## Crystals of space group P4mm that contain oxygen: band gaps

Calculated band gaps of 13 crystals of space group P4mm that contain oxygen (LDA, FLEUR). The structures used here were relaxed with PBE+D3(BJ) in advance. The mean atomic mass requires no calculation, only the formula.

| crystal | band gap (eV) | mean atomic mass (u) |
|---|---|---|
| Sb2IBrO2 | 1.13 | 80.4 |
| Bi2IBrO2 | 1.44 | 109.5 |
| GaCuO2 | 0.00 | 41.3 |
| In2IBrO2 | 0.00 | 78.1 |
| LiSbO2 | 1.29 | 40.2 |
| MgSnO2 | 1.45 | 43.8 |
| As2IBrO2 | 0.27 | 64.8 |
| CuSnO2 | 0.00 | 53.6 |
| SrZrBr2O2 | 2.06 | 61.8 |
| LuScBr2O2 | 3.31 | 68.6 |
| MgGeO3 | 1.21 | 29.0 |
| InCuO2 | 0.00 | 52.6 |
| AuBiO2 | 0.00 | 109.5 |

Across the table, band gap and mean atomic mass vary without a clear relation. For Bi2IBrO2 the band gap is 1.44 eV and the mean atomic mass 109.5 u, for MgSnO2 they are 1.45 eV and 43.8 u. Similar band gap, clearly different mean atomic mass.